### Tantalum-doped crystals that contain carbon: substitution energy, change in volume per atom and distance to the site's neighbours

Each row is one of 10 tantalum-doped crystals that contain carbon. The columns give substitution energy, change in volume per atom and distance to the site's neighbours. Every value was calculated with PET-OMat-S, using UPET 0.3.1.

| crystal | crystal structure | defect | substitution energy (eV) | change in volume (%) | mean distance to neighbours (Å) |
|---|---|---|---|---|---|
| Ti2AlC | P6_3/mmc | Ta-doped, cell of 32 atoms | 0.15 | 0.3 | 2.14 |
| TiC | rock salt | Ta-doped, cell of 32 atoms | -0.17 | 0.7 | 2.19 |
| NbSiC2 | P3m1 | Ta-doped, cell of 32 atoms | -0.26 | -0.1 | 2.08 |
| Zr2BC | R-3m | Ta-doped, cell of 28 atoms | -0.17 | -1.5 | 2.32 |
| HfTiC2 | R-3m | Ta-doped, cell of 28 atoms | -0.31 | 0.6 | 2.22 |
| Hf4C3N | Pm-3m | Ta-doped, cell of 32 atoms | 0.58 | -0.7 | 2.27 |
| HfNb2CN2 | P-3m1 | Ta-doped, cell of 24 atoms | 1.88 | -0.8 | 2.23 |
| NbWSi3C5 | P3m1 | Ta-doped, cell of 40 atoms | -0.24 | 0.0 | 2.09 |
| ZrHf2BC2 | P3m1 | Ta-doped, cell of 24 atoms | -0.13 | -1.6 | 2.32 |
| Nb2PC | P6_3/mmc | Ta-doped, cell of 32 atoms | -0.04 | -0.1 | 2.21 |

Mean distance to the site's neighbours: 2.15 Å for the 4 crystals that contain niobium, 2.24 Å for all others. The change in volume per atom and the distance to the site's neighbours tend to move in opposite directions. Crystals with a larger change in volume per atom mostly have a smaller distance to the site's neighbours. The trend fails for Ta-doped HfTiC2 and Ta-doped NbSiC2. By change in volume per atom, Ta-doped HfTiC2 is ahead: 0.6 % against -0.1 %. By distance to the site's neighbours, the result is larger for Ta-doped HfTiC2: 2.22 Å against 2.08 Å.

Defects are treated as neutral. The reference for exchanged atoms is the pure elements.